**Results for crystals of space group Pmmm that contain platinum: density and lattice parameter a**

Listed here are the density and lattice parameter a of 19 crystals of space group Pmmm that contain platinum, as obtained from SevenNet-0 calculations run in SevenNet 0.13.0. Unlike the other columns, the mean atomic mass is taken from the formula, not from the calculations.

| crystal | mean atomic mass (u) | density (g/cm³) | a (Å) |
|---|---|---|---|
| MnFe4Pd2Pt | 85.8 | 10.96 | 2.5852 |
| CoNi2Pt | 92.8 | 12.70 | 2.6186 |
| Co2NiPt | 92.9 | 12.71 | 2.6244 |
| Ni3Pt | 92.8 | 12.68 | 2.6397 |
| Fe2NiPt | 91.4 | 12.36 | 2.6421 |
| Co2PdPt | 104.8 | 12.92 | 2.6716 |
| Fe2PdPt | 103.3 | 12.41 | 2.6863 |
| FeCoPt2 | 126.2 | 15.51 | 2.7142 |
| CoNiPt2 | 126.9 | 15.65 | 2.7150 |
| PtRhO4 | 60.3 | 8.98 | 3.1858 |
| MnFeCo5Pt | 75.1 | 10.75 | 3.5052 |
| CoNiPtRu | 103.4 | 13.39 | 3.6006 |
| MnFeNi5Pt | 74.9 | 10.50 | 3.6063 |
| Fe2CoNi4Pt | 75.1 | 10.64 | 3.6358 |
| FeCoNiPt | 92.1 | 12.35 | 3.6590 |
| Fe2CoNi3Pt2 | 92.1 | 12.28 | 3.6625 |
| FeNiPdPt | 104.0 | 12.75 | 3.7021 |
| FeNiAuPt | 126.6 | 14.86 | 3.7729 |
| MnFePd5Pt | 104.7 | 11.64 | 3.9831 |

Of the crystals in the table, MnFePd5Pt has the largest lattice parameter a (3.9831 Å) and MnFe4Pd2Pt the smallest (2.5852 Å). Sorting the crystals by lattice parameter a does not bring the mean atomic mass into any recognisable order. The lattice parameter a hardly differs between CoNiPtRu (3.6006 Å) and MnFeNi5Pt (3.6063 Å), while the mean atomic mass does: 103.4 u for CoNiPtRu, 74.9 u for MnFeNi5Pt. Averaged over the 12 crystals that contain iron, the lattice parameter a is 3.3462 Å. The remaining crystals give a mean of 2.8651 Å.